**Calculated formation energy and mean nearest-neighbour distance of crystals of space group C2/m that contain iron**

Calculations with MACE-MPA-0 in MACE 0.3.16 gave the formation energy and mean nearest-neighbour distance shown here for 12 crystals of space group C2/m that contain iron. Mean atomic masses are taken from the formulas, not from the calculations.

```
crystal      formation energy (eV/atom)  mean atomic mass (u)  mean nearest-neighbour distance (Å)
FePt3                            -0.163                   160                               2.7150
FeCo2Ni                           0.045                    58                               2.4478
MnFe3Ni8                         -0.064                    58                               2.4981
Fe7Co                            -0.011                    56                               2.4791
Fe3CoNi8                         -0.078                    58                               2.4973
FeNi3                            -0.035                    58                               2.5026
FeCo2Ni3                         -0.027                    58                               2.4736
Fe2NiPt                          -0.074                    91                               2.5641
FeNi6Os                           0.021                    75                               2.5154
Fe3Ni2AgPt6                      -0.132                   130                               2.6682
Mg2FeB6                          -0.117                    19                               1.9320
CrFe3                             0.147                    55                               2.4223
```

Crystals with a larger mean nearest-neighbour distance tend to have a higher mean atomic mass. Against the trend, Fe7Co, although its mean nearest-neighbour distance (2.4791 Å) is larger than that of FeCo2Ni (2.4478 Å), has a mean atomic mass of 56 u, which is lower than the 58 u of FeCo2Ni. Of all entries, FePt3 has the largest mean nearest-neighbour distance, 2.7150 Å, and Mg2FeB6 the smallest mean nearest-neighbour distance, 1.9320 Å.